## Point defects in crystals that contain ruthenium: calculated substitution energy and distance to the site's neighbours

For 11 point defects in crystals that contain ruthenium, we calculated the substitution energy and distance to the site's neighbours with PET-OMAD-S, using UPET, and collect the results in the following table.

| crystal | crystal structure | defect | substitution energy (eV) | mean distance to neighbours (Å) |
|---|---|---|---|---|
| LaRu2Si2 | I4/mmm | Pt-doped, cell of 25 atoms | −0.915 | 2.4413 |
| Ga4CuRu | Pmmm | Pt-doped, cell of 24 atoms | −0.868 | 2.6101 |
| Al2NiAgRu | I4mm | Ir-doped, cell of 25 atoms | −0.789 | 2.6602 |
| Ta2RuW | P4/mmm | Ti-doped, cell of 32 atoms | −0.282 | 2.7405 |
| Pt3Ru2 | R-3m | Pd-doped, cell of 35 atoms | −0.121 | 2.7639 |
| Al3CoNiRu | P3m1 | Si-doped, cell of 36 atoms | 0.011 | 2.6494 |
| CaRu4Sn6 | I-42m | Ga-doped, cell of 33 atoms | 0.289 | 2.6195 |
| RuSi | P2_13 | As-doped, cell of 32 atoms | 1.144 | 2.7430 |
| TiAlRu2 | Heusler | Li-doped, cell of 32 atoms | 1.260 | 2.6410 |
| TiVRuC | P-3m1 | Cl-doped, cell of 32 atoms | 1.609 | 2.2304 |
| RuP3 | P-1 | Sn-doped, cell of 48 atoms | 2.102 | 2.4339 |

The substitution energy is highest for Sn-doped RuP3 (2.102 eV) and lowest for Pt-doped LaRu2Si2 (−0.915 eV). For these crystals, the substitution energy and the distance to the site's neighbours appear to vary independently of each other.

We consider neutral defects only, and their energies are for atoms exchanged with the pure elements.